Poisson's ratio, Young's modulus and bulk modulus for a set of crystals of three elements

Below are Poisson's ratio, Young's modulus and bulk modulus of 12 crystals of three elements, calculated with PBEsol using the unnamed code.

| crystal | Poisson's ratio | Young's modulus (GPa) | bulk modulus (GPa) |
|---|---|---|---|
| TiNb2N3 (P-6m2) | 0.2371 | 496 | 314 |
| V2FeW (Heusler) | 0.2974 | 312 | 256 |
| Ta8NiPt3 (P422) | 0.3139 | 277 | 248 |
| Al4InN5 (R-3m) | 0.2044 | 429 | 242 |
| NbAl2Ni (I-4m2) | 0.3549 | 132 | 152 |
| Al3NiCu2 (P-3m1) | 0.3144 | 165 | 148 |
| InCu2Au (P3m1) | 0.4024 | 70 | 119 |
| Ca2AuN (Cmcm) | 0.2736 | 90 | 66 |
| KCdF3 (cubic perovskite) | 0.3414 | 59 | 62 |
| MgCd4Te5 (R3m) | 0.3483 | 37 | 40 |
| GaIn2Bi3 (Imm2) | 0.3179 | 41 | 38 |
| In4Se5S (P1) | 0.2705 | 33 | 24 |

TiNb2N3 and In4Se5S mark the two ends of the range in bulk modulus, with 314 GPa and 24 GPa. On the whole, bulk modulus follows Young's modulus: where the Young's modulus is higher, the bulk modulus tends to be higher. Al4InN5 and V2FeW go against this: Al4InN5 has the higher Young's modulus of the two (429 GPa against 312 GPa), yet its bulk modulus is lower, 242 GPa against 256 GPa.